# Crystals of space group P4/mmm that contain molybdenum: volume per atom, density of states near the Fermi level and formation energy

For 16 crystals of space group P4/mmm that contain molybdenum, VASP calculations at the r2SCAN level give the volume per atom, density of states near the Fermi level and formation energy shown below. Mean atomic mass comes from the formula, not from the calculations.

| crystal | volume per atom (Å³) | mean atomic mass (u) | DOS within 0.2 eV of the Fermi level (states/eV per atom) | formation energy (eV/atom) |
|---|---|---|---|---|
| VMoC2 | 9.72 | 43 | 0.54 | -0.235 |
| NbMoCN | 10.60 | 54 | 0.54 | -0.508 |
| ZrNbMo2N4 | 10.77 | 54 | 0.63 | -0.866 |
| NbMoC2 | 10.81 | 53 | 0.45 | -0.297 |
| ZrMoN2 | 11.10 | 54 | 0.64 | -1.078 |
| NbCu6Mo | 12.86 | 71 | 0.40 | 0.223 |
| Cr5Mo3 | 13.00 | 68 | 0.62 | 0.255 |
| K2ZrMoO6 | 13.29 | 36 | 0.10 | -2.602 |
| Al5Mo3 | 15.08 | 53 | 0.61 | -0.160 |
| PtRhMo6 | 15.30 | 109 | 0.90 | 0.009 |
| ReMo3 | 15.46 | 119 | 0.80 | 0.017 |
| TiNbAl5Mo | 15.72 | 46 | 0.49 | -0.318 |
| Ti3NbMo4 | 15.98 | 78 | 1.36 | -0.049 |
| HfNbW2Mo4 | 16.45 | 128 | 0.56 | -0.089 |
| HfTa2NbMo4 | 16.98 | 127 | 0.95 | -0.118 |
| Ta5Mo3 | 17.04 | 149 | 0.91 | -0.163 |

Crystals with a higher density of states near the Fermi level mostly have a higher mean atomic mass as well. Al5Mo3 and NbCu6Mo break the pattern. The density of states near the Fermi level of Al5Mo3 is higher (0.61 states/eV per atom against 0.40 states/eV per atom), but its mean atomic mass is lower (53 u against 71 u). The density of states near the Fermi level is highest for Ti3NbMo4, at 1.36 states/eV per atom, and lowest for K2ZrMoO6, at 0.10 states/eV per atom.